How crystals that contain boron compare in band gaps

For 18 crystals that contain boron, the band gaps were calculated with mBJ in VASP 6.6.1, and the table gathers the results. These calculations start from structures that had already been relaxed with r2SCAN. No calculation is behind the mean atomic mass. The formula of each crystal determines it.

\begin{tabular}{lrrr}
\hline
crystal & structure & band gap (eV) & mean atomic mass (u) \\
\hline
YAlBN3 & P3m1 & 2.7 & 28.12 \\
Ga5B2N7 & R3m & 3.4 & 33.45 \\
AlIn2BP4 & Cm & 0.9 & 48.92 \\
Sc2PbB2O7 & R32 & 5.7 & 35.89 \\
BPO4 & P3\_121 & 9.8 & 17.63 \\
K3Ta3B2O12 & P-62m & 4.1 & 43.69 \\
MgB2H8 & P4\_2nm & 8.2 & 4.91 \\
ScAlB2N4 & P3m1 & 3.1 & 18.70 \\
NaBC & P6\_3/mmc & 2.3 & 15.27 \\
AlIn2BSb4 & Cm & 0.0 & 94.31 \\
YSc4BN6 & P2/m & 1.2 & 30.30 \\
AlIn2BAs4 & Cm & 0.2 & 70.89 \\
AlIn2BN4 & Cm & 1.4 & 40.43 \\
CdB2H8 & P4\_2nm & 6.0 & 12.92 \\
BSbO4 & P3\_121 & 4.5 & 32.76 \\
B3As2P & Imm2 & 1.8 & 35.54 \\
ScAl2B5N8 & Cm & 3.6 & 16.56 \\
AlBN2 & P3m1 & 5.3 & 16.45 \\
\hline
\end{tabular}

Across the table, band gaps run from 0.0 eV for AlIn2BSb4 to 9.8 eV for BPO4. As a rule, though not without exceptions, the band gap is smaller where the mean atomic mass is higher. One pair that goes against it is Sc2PbB2O7 and NaBC. Although Sc2PbB2O7 has the higher mean atomic mass, 35.89 u compared with 15.27 u, its band gap of 5.7 eV is larger than the 2.3 eV of NaBC. Splitting the table helps: the 4 entries that contain indium average 0.6 eV in band gap, the remaining ones 4.4 eV. Down a group, the band gap declines at each step in this series: AlIn2BN4 1.4 eV, AlIn2BP4 0.9 eV, AlIn2BAs4 0.2 eV, AlIn2BSb4 0.0 eV.